### Computed electron affinity and ionisation energy of films that contain aluminium

This memo covers 6 films that contain aluminium. For each one the table gives electron affinity and ionisation energy, as calculated with r2SCAN+D3(BJ) in GPAW. The geometries were taken as relaxed with r2SCAN, a different method from the one used for these results.

| crystal | crystal structure | film | electron affinity (eV) | ionisation energy (eV) |
|---|---|---|---|---|
| AlIn2As3(100) | I-4m2 | 10.5 Å | 4.108 | 5.20 |
| Al3As2P(11-20) | P3m1 | 4.0 Å | 3.617 | 6.07 |
| AlGa4As5(010) | Cm | 8.1 Å | 3.967 | 5.34 |
| AlGaPN(11-20) | P3m1 | 8.7 Å | 4.093 | 5.19 |
| AlGaInP3(010) | Cm | 3.9 Å | 3.581 | 5.94 |
| AlP(10-10) | wurtzite | 10.0 Å | 3.736 | 5.93 |

Sorting by ionisation energy mostly sorts by electron affinity in reverse: crystals with a higher ionisation energy generally show a smaller electron affinity. Compare AlIn2As3(100) with AlGaPN(11-20): AlIn2As3(100) has the higher ionisation energy, 5.20 eV against 5.19 eV, and still its electron affinity is larger, 4.108 eV against 4.093 eV. For electron affinity, the range runs from 3.581 eV for AlGaInP3(010) up to 4.108 eV for AlIn2As3(100).